Listed here are 7 films that contain scandium together with their density of states near the Fermi level and work function, which were computed with revPBE using GPAW. The crystal structures used here had been relaxed beforehand with PBEsol.

```
crystal          crystal structure                     film  DOS within 0.2 eV of the Fermi level (states/eV per atom)  work function (eV)
Sc3Ti2N5(001)                    –  11 Å, Ti at the surface                                                      0.308                2.92
MgSc2Ga2(100)               P4/mbm                   14.5 Å                                                      0.789                3.44
Sc2In(10-10)                     –   9 Å, Sc at the surface                                                      0.918                3.56
Mg3Sc(111)              Cu3Au type                    7.8 Å                                                      0.971                3.58
Sc3HfIn2(10-10)                  –   9 Å, Hf at the surface                                                      1.195                3.83
ScIn3(111)              Cu3Au type                   12.9 Å                                                      0.545                3.92
ScTaGa2As2(110)               F222                    4.4 Å                                                      0.424                4.03
```

No consistent pattern links the density of states near the Fermi level to the work function among the crystals listed. Of all the crystals in the table, Sc3HfIn2(10-10) shows the highest density of states near the Fermi level (1.195 states/eV per atom) and Sc3Ti2N5(001) the lowest (0.308 states/eV per atom).